# Formation energy and band gap for a set of crystals of space group Fm-3m

The table below lists the formation energy and band gap of 10 crystals of space group Fm-3m, all calculated with PW91 in GPAW.

| crystal | formation energy (eV/atom) | band gap (eV) |
|---|---|---|
| Ba2LiAgF6 | -2.9581 | 2.63 |
| W3Mo | -0.0063 | 0.00 |
| Sr2HfTiO6 | -3.2675 | 2.51 |
| K2TaNbO6 | -2.6491 | 1.79 |
| InW3 | 0.5833 | 0.00 |
| Li3Ga | -0.2222 | 0.00 |
| In3W | 0.9053 | 0.00 |
| BaCaSn2O6 | -2.1511 | 0.99 |
| ScTaGe2O6 | -2.0250 | 1.61 |
| WMo3 | -0.0071 | 0.00 |

The mean band gap is 0.00 eV for the 4 crystals that contain tungsten and 1.59 eV for all the others. Broadly speaking, the formation energy falls as the band gap rises, though there are some exceptions. One exception concerns Ba2LiAgF6 and Sr2HfTiO6. The band gap is larger for Ba2LiAgF6 (2.63 eV) than for Sr2HfTiO6 (2.51 eV), while the formation energy of Ba2LiAgF6, at -2.9581 eV/atom, is higher than that of Sr2HfTiO6, at -3.2675 eV/atom.